Using the unnamed code and r2SCAN, we determined the formation energy and minimum direct gap of 6 crystals that contain boron. The table summarizes these results.

| crystal | structure | formation energy (eV/atom) | minimum direct gap (eV) |
|---|---|---|---|
| In6BSb7 | R3 | -0.1031 | 0.16 |
| In2BAsP2 | Cm | -0.1347 | 0.50 |
| B4AsP3 | R3m | -0.3751 | 2.98 |
| LuScB2O6 | R-3 | -3.3053 | 5.03 |
| ScGaB2O6 | R-3 | -2.8125 | 5.14 |
| ScInB2O6 | R-3 | -2.7862 | 5.15 |

Of the crystals listed, In6BSb7 had the highest formation energy (-0.1031 eV/atom) and LuScB2O6 the lowest (-3.3053 eV/atom). The data showed a general tendency for the minimum direct gap to be smaller where the formation energy was higher. One deviation concerned ScInB2O6 and LuScB2O6. Although ScInB2O6 had the higher formation energy, with -2.7862 eV/atom against -3.3053 eV/atom, its minimum direct gap (5.15 eV) was larger than that of LuScB2O6 (5.03 eV). For the 3 crystals that contain oxygen, the mean formation energy came to -2.9680 eV/atom. For the remaining crystals it came to -0.2043 eV/atom.